Here you find 9 crystals that contain vanadium. For each of them, the minimum optical phonon frequency, mean nearest-neighbour distance, electron–phonon coupling constant and maximum zone-centre phonon frequency without LO shift were calculated with r2SCAN in the unnamed code, and the table shows the results.

| crystal | min. optical phonon at Γ (cm⁻¹) | mean nearest-neighbour distance (Å) | electron–phonon coupling λ | max. phonon at Γ, no LO shift (cm⁻¹) |
|---|---|---|---|---|
| TaVC2 (P-3m1) | 128.22 | 2.174 | 0.56 | 654 |
| V3Ir (Pm-3n) | 138.78 | 2.448 | 0.22 | 344 |
| TaVN (P3m1) | 151.42 | 2.064 | 0.46 | 573 |
| V2W (cubic Laves) | 151.82 | 2.603 | 0.32 | 458 |
| TaVRuW (F-43m) | 165.46 | 2.693 | 0.15 | 283 |
| VMo3 (Immm) | 185.15 | 2.690 | 0.25 | 288 |
| V2Mo (cubic Laves) | 187.21 | 2.609 | 0.37 | 444 |
| ZrVB2 (P4/mmm) | 207.79 | 2.293 | 0.39 | 715 |
| VMoC (P3m1) | 217.58 | 2.050 | 0.34 | 660 |

With 0.56, the electron–phonon coupling constant of TaVC2 is the largest in this table. The electron–phonon coupling constant of TaVRuW, 0.15, is the smallest. If you compare the maximum zone-centre phonon frequency without LO shift and the electron–phonon coupling constant column, you will see that a higher maximum zone-centre phonon frequency without LO shift mostly goes with a larger electron–phonon coupling constant. One exception is ZrVB2, whose maximum zone-centre phonon frequency without LO shift of 715 cm⁻¹ is higher than the 654 cm⁻¹ of TaVC2, whilst its electron–phonon coupling constant, 0.39, is smaller than 0.56. The tendency is broken once more by VMoC and TaVN. Although the maximum zone-centre phonon frequency without LO shift of VMoC is higher (660 cm⁻¹ against 573 cm⁻¹), the electron–phonon coupling constant of VMoC is smaller, with 0.34 against 0.46. Compare TaVC2 and VMoC. Their maximum zone-centre phonon frequency without LO shift is almost equal, at 654 cm⁻¹ and 660 cm⁻¹, while the electron–phonon coupling constant is 0.56 for TaVC2 and 0.34 for VMoC.